For 6 films with (001) faces that contain oxygen, the minimum direct gap, ionisation energy and electron affinity were calculated with r2SCAN, using VASP 6.6.1, and are collected in the table. The crystal structures had been relaxed beforehand with PBEsol.

| crystal | crystal structure | film | minimum direct gap (eV) | ionisation energy (eV) | electron affinity (eV) |
|---|---|---|---|---|---|
| HfO2(001) | I4_1/amd | 13.1 Å | 4.25 | 6.15 | 2.06 |
| LiGaO2(001) | I4_1/amd | 8.5 Å | 2.65 | 5.83 | 3.74 |
| MgTa2O6(001) | P4_2/mnm | 18.4 Å | 3.19 | 7.78 | 4.62 |
| TaNO(001) | P2_1/c | 10.2 Å | 2.15 | 7.18 | 5.04 |
| SnO2(001) | rutile | 6.4 Å | 1.30 | 7.24 | 5.94 |
| GeSnO4(001) | P2_1/c | 10.2 Å | 1.53 | 7.63 | 6.10 |

Of the listed crystals, HfO2(001) has the largest minimum direct gap, at 4.25 eV, and SnO2(001) the smallest, at 1.30 eV. Crystals with a larger electron affinity mostly have a smaller minimum direct gap. Not all crystals follow this pattern. For MgTa2O6(001), the electron affinity is 4.62 eV and thus larger than the 3.74 eV of LiGaO2(001), while the minimum direct gap of MgTa2O6(001) (3.19 eV) is larger than that of LiGaO2(001) (2.65 eV).